**On the elastic constant C13, minimum optical phonon frequency and maximum zone-centre phonon frequency without LO shift of crystals of space group P-3m1**

Calculations with PET-OMat-S+D3(BJ) in UPET 0.3.1 yield the elastic constant C13, minimum optical phonon frequency and maximum zone-centre phonon frequency without LO shift of 11 crystals of space group P-3m1, which the table collects.

| crystal | C13 (GPa) | min. optical phonon at Γ (cm⁻¹) | max. phonon at Γ, no LO shift (cm⁻¹) |
|---|---|---|---|
| Ga2TeSe | 8.70 | 18.54 | 286.1 |
| HfTiS4 | 11.52 | 29.29 | 356.4 |
| GaInSe2 | 11.80 | 17.74 | 259.6 |
| HfSeS | 12.49 | 26.87 | 320.7 |
| ZrSnSe2S2 | 13.90 | 31.44 | 338.3 |
| Lu2SeS2 | 16.72 | −42.36 | 295.8 |
| K3Cr2CuO8 | 18.65 | 64.58 | 952.5 |
| Sc2Zn2S5 | 23.65 | −56.18 | 377.7 |
| SnBi2Sb2Te7 | 28.06 | 18.43 | 153.8 |
| Bi3Te2Se | 33.01 | 19.51 | 154.8 |
| Hf2CN4 | 104.78 | 116.40 | 2101.9 |

The highest elastic constant C13 in the table belongs to Hf2CN4, the lowest elastic constant C13 to Ga2TeSe. The table shows no clear relation between minimum optical phonon frequency and elastic constant C13. Among the crystals, 3 contain hafnium. Their elastic constants C13 average 42.93 GPa, those of the others 19.31 GPa.

In the table, an imaginary phonon frequency is given as a negative number. A mode of this kind means that the structure, as given, is unstable.